The table below lists the mean nearest-neighbour distance and minimum direct gap of 15 single layers, as calculated with optB88-vdW in CP2K 2026.2.

| crystal | mean nearest-neighbour distance (Å) | minimum direct gap (eV) |
|---|---|---|
| WS2 | 2.426 | 1.828 |
| CdSnAs2S6 | 2.333 | 1.441 |
| BN | 1.449 | 4.770 |
| HfNCl | 2.273 | 2.346 |
| PtS2 | 2.411 | 1.893 |
| MoTeSe | 2.636 | 1.193 |
| PtSe2 | 2.542 | 1.518 |
| PtO2 | 2.057 | 2.113 |
| Sb2Se3 | 2.880 | 0.972 |
| Ge2SeS | 2.503 | 1.674 |
| HfTiS4 | 2.468 | 0.498 |
| CdSnBi2S6 | 2.594 | 1.051 |
| CdSnP2S6 | 2.207 | 2.188 |
| SnS2 | 2.622 | 1.753 |
| MoTeS | 2.552 | 1.331 |

An inverse relation between minimum direct gap and mean nearest-neighbour distance is observed: a larger minimum direct gap mostly goes with a smaller mean nearest-neighbour distance. This does not hold for SnS2 compared with HfTiS4. With a larger minimum direct gap, 1.753 eV versus 0.498 eV, SnS2 nonetheless has a larger mean nearest-neighbour distance, 2.622 Å versus 2.468 Å. The smallest minimum direct gap was calculated for HfTiS4, 0.498 eV, whereas BN reaches the largest minimum direct gap in the set, 4.770 eV.